# Minimum direct gaps for crystals that contain gallium

The following minimum direct gaps of 11 crystals that contain gallium come from calculations I ran in GPAW with LDA. Before these calculations, I relaxed all structures with PBE. The mean atomic mass column comes from the formula alone, not from the calculations.

| crystal | structure | minimum direct gap (eV) | mean atomic mass (u) |
|---|---|---|---|
| AlGaCu2Se4 | I-4 | 0.3 | 67.5 |
| GaIn3P4 | P-43m | 0.4 | 67.3 |
| AlGa5As5P | Pm | 0.4 | 65.1 |
| Ga8As3P5 | Pm | 0.8 | 58.6 |
| Al2GaIn2P5 | Cm | 1.3 | 50.8 |
| AlGaIn2N4 | Cm | 0.8 | 47.8 |
| GaInO3 | R3c | 1.4 | 46.5 |
| YGa4N5 | Immm | 0.4 | 43.8 |
| Al2GaP3 | I-4m2 | 1.7 | 36.1 |
| Li3GaMo2As2O14 | P-1 | 2.8 | 29.8 |
| YAl4GaN6 | Cm | 2.9 | 29.2 |

Where the minimum direct gap is larger, the mean atomic mass tends to be lower. Al2GaIn2P5 goes against this. Its minimum direct gap is larger than that of YGa4N5 (1.3 eV against 0.4 eV), yet its mean atomic mass is higher (50.8 u against 43.8 u). The minimum direct gap is largest for YAl4GaN6 and smallest for AlGaCu2Se4.